**Calculated mean nearest-neighbour distance, density and formation energy of crystals that contain titanium**

Calculations with PET-OMat-S in UPET were carried out for 10 crystals that contain titanium, and the resulting mean nearest-neighbour distance, density and formation energy are collected below.

| crystal | structure | mean nearest-neighbour distance (Å) | density (g/cm³) | formation energy (eV/atom) |
|---|---|---|---|---|
| TiCo2W | P4/mmm | 2.5907 | 11.10 | −0.1180 |
| Ti2NiSi3 | C222 | 2.5105 | 4.77 | −0.4444 |
| Ti2NiCu | P4/mmm | 2.6210 | 6.45 | −0.2054 |
| Ti4NbN5 | Immm | 2.1237 | 5.93 | −1.6080 |
| TiVMo2N4 | P-6m2 | 2.1269 | 7.43 | −0.9663 |
| ZrHf2Ti5N4 | Amm2 | 2.1229 | 7.51 | −1.3151 |
| HfTi7Si8 | Pm | 2.4965 | 5.02 | −0.7669 |
| Ti2CrSi6 | C222 | 2.4978 | 4.37 | −0.4520 |
| ZrHfTi2N2 | Cmmm | 2.1472 | 7.71 | −1.3168 |
| TiAl4Mo | P2/m | 2.6651 | 4.48 | −0.3057 |

For TiCo2W, a formation energy of −0.1180 eV/atom is obtained, the highest in the table. The lowest, −1.6080 eV/atom, is obtained for Ti4NbN5. The mean nearest-neighbour distance and the formation energy tend to rise together, with a larger mean nearest-neighbour distance usually accompanied by a higher formation energy. The tendency does not hold for TiAl4Mo compared with TiCo2W. With mean nearest-neighbour distance values of 2.6651 Å and 2.5907 Å, their formation energies are −0.3057 eV/atom and −0.1180 eV/atom, so the formation energy of TiAl4Mo is lower. Nearly equal values of the mean nearest-neighbour distance are found for Ti4NbN5 and TiVMo2N4 (2.1237 Å, 2.1269 Å), but the formation energy is clearly different (−1.6080 eV/atom against −0.9663 eV/atom). Averaged over the 4 crystals that contain nitrogen, the formation energy is −1.3015 eV/atom. For the remaining crystals the average is −0.3821 eV/atom.